Using PET-OMAD-S in UPET, we calculated the density and mean nearest-neighbour distance of 18 crystals that contain rubidium, and the results are listed below. For mean atomic mass, the formula is all that is needed, so this column is not a calculated property.

```
crystal                     density (g/cm³)  mean atomic mass (u)  mean nearest-neighbour distance (Å)
CsRb3Pb4Br12 (Im-3m)                   4.48                   109                                3.174
Cs3Rb3IBr2Cl3 (Cmm2)                   4.15                    87                                3.472
RbHgBr3 (cubic perovskite)             5.22                   105                                2.983
Rb2SnCl6 (Fm-3m)                       3.24                    56                                2.696
Rb3KF4 (Pm-3m)                         3.61                    46                                2.776
Rb4BrF3 (Pm-3m)                        3.48                    60                                3.056
Rb2MoO4 (C2/m)                         3.92                    47                                2.073
Rb2PtC2 (P-3m1)                        5.06                    78                                2.150
Rb2IBr (P4/mmm)                        3.51                    94                                3.547
RbAlH4 (I-4m2)                         1.95                    19                                1.842
Rb2MgZnF6 (P4/mmm)                     4.56                    37                                2.204
CsRb3 (Fm-3m)                          1.79                    97                                4.896
Rb2Te (antifluorite)                   3.31                   100                                3.650
RbSr2AsI2 (P-6m2)                      4.30                    98                                3.311
RbO (P6_3/mmc)                         4.11                    51                                2.198
Rb2TaNbO6 (P4/mmm)                     6.88                    54                                2.178
Rb3VO8 (I-42m)                         3.83                    36                                1.823
CsRb3Pd2C4 (Cm)                        4.09                    65                                2.166
```

In most cases, the crystals with a larger mean nearest-neighbour distance also show a higher mean atomic mass. Exceptions exist. For Rb3KF4, the mean nearest-neighbour distance is 2.776 Å and the mean atomic mass 46 u, for Rb2PtC2 they are 2.150 Å and 78 u, so the mean nearest-neighbour distance of Rb3KF4 is larger while its mean atomic mass is lower. The same happens with Cs3Rb3IBr2Cl3 and RbHgBr3: Cs3Rb3IBr2Cl3 has a larger mean nearest-neighbour distance than RbHgBr3 (3.472 Å vs. 2.983 Å) but a lower mean atomic mass (87 u vs. 105 u). Of all entries, CsRb3 has the largest mean nearest-neighbour distance at 4.896 Å, and Rb3VO8 has the smallest mean nearest-neighbour distance at 1.823 Å.